Data brief: mean nearest-neighbour distance, band gap and density of crystals that contain aluminium

Below are mean nearest-neighbour distance, band gap and density of 11 crystals that contain aluminium. None of the values is measured. They were computed in GPAW 26.7.0 with PBE+D3(BJ). Unlike the other columns, the mean atomic mass is taken from the formula.

| crystal | mean nearest-neighbour distance (Å) | band gap (eV) | density (g/cm³) | mean atomic mass (u) |
|---|---|---|---|---|
| TiAlO3 (P3m1) | 1.8594 | 0.00 | 3.79 | 24.6 |
| AlGa2N3 (Cmc2_1) | 1.9197 | 2.53 | 5.04 | 34.7 |
| MgAl2C2 (P-3m1) | 2.0949 | 1.71 | 3.02 | 20.5 |
| AlPSe2S2 (P-4) | 2.1680 | 1.64 | 3.13 | 46.7 |
| Al3Ga5S8 (P3m1) | 2.3397 | 1.23 | 3.30 | 42.9 |
| Al2Ag2Se3S (P3m1) | 2.3752 | 0.00 | 4.71 | 67.3 |
| AlGa3SeS3 (P3m1) | 2.3771 | 1.39 | 3.80 | 51.4 |
| AlGaSe3 (Pmn2_1) | 2.3804 | 0.57 | 4.29 | 66.7 |
| Na2Al2Se3S (P3m1) | 2.3824 | 0.00 | 3.15 | 46.1 |
| Al2Sb4As3P3 (P3m1) | 2.5322 | 0.00 | 4.32 | 71.6 |
| NbAlTe4 (P2/m) | 2.7563 | 0.00 | 6.58 | 105.0 |

The mean nearest-neighbour distance and the mean atomic mass tend to rise together. Crystals with a larger mean nearest-neighbour distance mostly have a higher mean atomic mass. Na2Al2Se3S goes against this trend. Its mean nearest-neighbour distance is larger than that of Al2Ag2Se3S, 2.3824 Å against 2.3752 Å. Yet its mean atomic mass is lower, 46.1 u against 67.3 u. At the top of the mean nearest-neighbour distance range is NbAlTe4, with 2.7563 Å. At the bottom is TiAlO3, with 1.8594 Å. PBE+D3(BJ) usually underestimates band gaps relative to measurement.